**Values of density, volume per atom and minimum direct gap in a set of crystals of two elements**

For 14 crystals of two elements, the density, volume per atom and minimum direct gap were calculated with r2SCAN using VASP, and the results are collected below. Mean atomic masses follow directly from the formulas and are not calculation results.

\begin{tabular}{lrrrr}
\hline
crystal & density (g/cm³) & mean atomic mass (u) & volume per atom (Å³) & minimum direct gap (eV) \\
\hline
PtP2 (C2/c) & 8.4 & 86 & 16.86 & 0.47 \\
NbO2 (I4\_1/a) & 5.9 & 42 & 11.71 & 0.80 \\
ZnS (NiAs type) & 4.9 & 49 & 16.41 & 2.38 \\
Si2Sn3 (Cm) & 4.8 & 82 & 28.69 & 0.51 \\
Sr2Sn (Pnma) & 4.2 & 98 & 38.33 & 0.51 \\
MgTe (P6\_422) & 4.2 & 76 & 29.96 & 2.42 \\
Al2O3 (Pbcn) & 4.1 & 20 & 8.30 & 6.60 \\
Si5Ge3 (P3m1) & 3.5 & 45 & 20.98 & 0.90 \\
InI (zinc blende) & 3.3 & 121 & 60.20 & 2.45 \\
Rb2Te (antifluorite) & 3.2 & 100 & 52.23 & 2.48 \\
GeO2 (I4/mmm) & 2.7 & 35 & 21.29 & 3.73 \\
B2O3 (P3\_121) & 2.5 & 14 & 9.11 & 7.61 \\
CaH2 (P6\_3/mmc) & 2.1 & 14 & 11.15 & 2.82 \\
CaH2 (rutile) & 1.5 & 14 & 15.73 & 3.30 \\
\hline
\end{tabular}

The volume per atom is largest for InI, at 60.20 Å³, and smallest for Al2O3, at 8.30 Å³. Across the table, a higher mean atomic mass and a larger volume per atom generally occur together.

Exceptions exist. One is ZnS, whose mean atomic mass of 49 u is higher than the 35 u of GeO2, while its volume per atom of 16.41 Å³ is smaller than the 21.29 Å³ of GeO2. The mean volume per atom is 12.60 Å³ among the 4 crystals that contain oxygen and 29.05 Å³ among the rest.